Reading a table of band gap, volume per atom and density for crystals of space group R-3c

We calculated the band gap, volume per atom and density of 7 crystals of space group R-3c with PBE, running the calculations in the unnamed code. The table gathers the results. Note the difference in origin: the mean atomic mass follows from the formula, not from the calculations.

| crystal | mean atomic mass (u) | band gap (eV) | volume per atom (Å³) | density (g/cm³) |
|---|---|---|---|---|
| In2S3 | 65 | 0.25 | 22.931 | 4.7 |
| LaRhO3 | 58 | 0.63 | 12.625 | 7.6 |
| GdMnO3 | 52 | 0.00 | 11.567 | 7.5 |
| Ga2S3 | 47 | 0.30 | 18.725 | 4.2 |
| NbCuO3 | 41 | 0.33 | 11.281 | 6.0 |
| YMnO3 | 38 | 0.00 | 11.374 | 5.6 |
| Al2S3 | 30 | 2.44 | 17.545 | 2.8 |

In Al2S3 2.44 eV, Ga2S3 0.30 eV, In2S3 0.25 eV, a single element is replaced by the next one down its group each time, and the band gap goes down with each replacement. Knowing the band gap of a crystal in this table tells you little about its mean atomic mass.